## A survey of crystals that contain oxygen: computed formation energy and volume per atom

Calculations with CP2K at the LDA level supply the formation energy and volume per atom of the 15 crystals that contain oxygen assembled in the table.

```json
[
  {"crystal": "Ag2BiAsO6 (R3)", "formation energy (eV/atom)": -0.7952, "volume per atom (Å³)": 12.794},
  {"crystal": "MgSnO2 (P4mm)", "formation energy (eV/atom)": -1.8243, "volume per atom (Å³)": 16.871},
  {"crystal": "LaMgScO4 (I4mm)", "formation energy (eV/atom)": -3.1972, "volume per atom (Å³)": 11.864},
  {"crystal": "BiSbAs2O8 (Pm)", "formation energy (eV/atom)": -1.3332, "volume per atom (Å³)": 14.105},
  {"crystal": "NiHgO2 (R-3m)", "formation energy (eV/atom)": -0.7898, "volume per atom (Å³)": 11.745},
  {"crystal": "Y2O3 (P-3m1)", "formation energy (eV/atom)": -3.9104, "volume per atom (Å³)": 12.845},
  {"crystal": "Mg2ZnCd2O5 (Cm)", "formation energy (eV/atom)": -1.8395, "volume per atom (Å³)": 13.135},
  {"crystal": "MgZn2CdO4 (P1)", "formation energy (eV/atom)": -1.7254, "volume per atom (Å³)": 13.115},
  {"crystal": "Ga2InCuO4 (P-6m2)", "formation energy (eV/atom)": -1.6110, "volume per atom (Å³)": 11.592},
  {"crystal": "ScInO3 (Cm)", "formation energy (eV/atom)": -2.7812, "volume per atom (Å³)": 12.249},
  {"crystal": "ZrAl2PbO6 (I-42m)", "formation energy (eV/atom)": -2.8890, "volume per atom (Å³)": 9.979},
  {"crystal": "TiZn2SnO6 (R3)", "formation energy (eV/atom)": -2.1941, "volume per atom (Å³)": 10.524},
  {"crystal": "AlInO3 (cubic perovskite)", "formation energy (eV/atom)": -2.1469, "volume per atom (Å³)": 9.649},
  {"crystal": "Na3InCo2O6 (C2/m)", "formation energy (eV/atom)": -1.6218, "volume per atom (Å³)": 9.950},
  {"crystal": "Y2SnPbO6 (R-3)", "formation energy (eV/atom)": -2.6476, "volume per atom (Å³)": 14.677}
]
```

Knowing the volume per atom of a crystal in this set says little about its formation energy, since the two vary without any evident pattern. Those 3 crystals in the table that contain tin show a mean volume per atom of 14.024 Å³, the rest one of 11.918 Å³.